## Crystals of three elements, with density of states near the Fermi level, maximum atomic spin moment and Fermi velocity

Given below are density of states near the Fermi level, maximum atomic spin moment and Fermi velocity of 9 crystals of three elements, as calculated with LDA using Quantum ESPRESSO 7.5. A separate PBE relaxation preceded these calculations.

| crystal | DOS within 0.2 eV of the Fermi level (states/eV per atom) | max. spin moment of an atom (μB) | mean Fermi velocity (×10⁵ m/s) |
|---|---|---|---|
| Ni2CuPt (P-6m2) | 1.511 | 0.601 | 2.37 |
| Co2IrRu (C2/m) | 1.456 | 1.235 | 3.31 |
| CoNi2Pt (P2/m) | 1.417 | 1.814 | 2.47 |
| CoCuC2 (Amm2) | 0.750 | 0.697 | 2.09 |
| ZnCuO2 (P-4m2) | 0.703 | 0.444 | 1.82 |
| MnFeCo2 (P4/mmm) | 0.645 | 2.856 | 2.73 |
| MnMoP2 (P-3m1) | 0.524 | 1.457 | 3.66 |
| TiCrN2 (P4/mmm) | 0.510 | 2.005 | 4.13 |
| MnZnNi2 (Pmmm) | 0.472 | 3.226 | 4.19 |

Of all entries, MnZnNi2 has the largest maximum atomic spin moment (3.226 μB) and ZnCuO2 the smallest (0.444 μB). A tendency is seen: as the Fermi velocity rises, the maximum atomic spin moment mostly rises with it. The trend is not followed by Co2IrRu and CoNi2Pt. The Fermi velocity of Co2IrRu is higher (3.31 ×10⁵ m/s, against 2.47 ×10⁵ m/s for CoNi2Pt), while the maximum atomic spin moment of Co2IrRu, at 1.235 μB, is smaller than the 1.814 μB of CoNi2Pt. One more exception concerns MnMoP2 and MnFeCo2. The Fermi velocity is higher for MnMoP2 (3.66 ×10⁵ m/s) than for MnFeCo2 (2.73 ×10⁵ m/s), while the maximum atomic spin moment of MnMoP2 (1.457 μB) is smaller than that of MnFeCo2 (2.856 μB). A close match in Fermi velocity is found for TiCrN2 and MnZnNi2, at 4.13 ×10⁵ m/s and 4.19 ×10⁵ m/s. In maximum atomic spin moment they are clearly apart, at 2.005 μB and 3.226 μB.